**Calculated band gap, density and formation energy of crystals that contain oxygen**

Here we give the band gap, density and formation energy of 9 crystals that contain oxygen. The values come from TPSS calculations in VASP. Unlike the other columns, the mean atomic mass follows directly from the formula.

<table>
<tr><th>crystal</th><th>structure</th><th>band gap (eV)</th><th>density (g/cm³)</th><th>formation energy (eV/atom)</th><th>mean atomic mass (u)</th></tr>
<tr><td>SiO2</td><td>Fd-3m</td><td>5.759</td><td>1.932</td><td>-2.8907</td><td>20.0</td></tr>
<tr><td>SiGeO4</td><td>P-42_1m</td><td>2.794</td><td>5.181</td><td>-2.2041</td><td>27.5</td></tr>
<tr><td>VO2</td><td>P4_2/mnm</td><td>0.000</td><td>4.668</td><td>-2.3213</td><td>27.6</td></tr>
<tr><td>Sc6O</td><td>P-31m</td><td>0.000</td><td>3.285</td><td>-0.8673</td><td>40.8</td></tr>
<tr><td>NaLiTa2O6</td><td>Cmmm</td><td>2.402</td><td>6.836</td><td>-2.6292</td><td>48.8</td></tr>
<tr><td>SnO2</td><td>Fd-3m</td><td>1.515</td><td>2.807</td><td>-1.2274</td><td>50.2</td></tr>
<tr><td>PbTiO3</td><td>P4mm</td><td>1.627</td><td>8.069</td><td>-2.3826</td><td>60.6</td></tr>
<tr><td>Ta2O5</td><td>Cmmm</td><td>2.200</td><td>7.433</td><td>-2.8197</td><td>63.1</td></tr>
<tr><td>BaTaAsO2</td><td>P4/mmm</td><td>0.000</td><td>7.786</td><td>-1.8538</td><td>85.0</td></tr>
</table>

In most cases, a crystal with a higher formation energy has a smaller band gap. This is a tendency, not a law. PbTiO3 and SiGeO4 are a counterexample. With -2.2041 eV/atom against -2.3826 eV/atom, SiGeO4 has the higher formation energy. But its band gap is larger: 2.794 eV, against 1.627 eV for PbTiO3.